## Crystals that contain calcium: formation energy and volume per atom

Listed here are 7 crystals that contain calcium together with their formation energy and volume per atom, each calculated with PBEsol in VASP.

| crystal | formation energy (eV/atom) | volume per atom (Å³) |
|---|---|---|
| Ca3Mg5C16 (Fmmm) | 0.3541 | 14.257 |
| CaLiSi (P4/nmm) | -0.3133 | 21.346 |
| CaP3 (C2/m) | -0.6788 | 19.245 |
| Ca3In2P4 (Pnnm) | -0.8357 | 23.233 |
| BaSrCaReS6 (I-4) | -1.2412 | 23.277 |
| BaCaS2 (R-3m) | -2.1051 | 27.067 |
| Ba2CaTi3O9 (Cmm2) | -3.2152 | 12.442 |

- No clear relation between the volume per atom and the formation energy is apparent in this table.
- Taking the 3 crystals that contain barium as a group gives a mean formation energy of -2.1872 eV/atom, compared with -0.3684 eV/atom for the rest of the table.
- Ca3Mg5C16 shows the highest formation energy, 0.3541 eV/atom, whereas Ba2CaTi3O9 shows the lowest, -3.2152 eV/atom.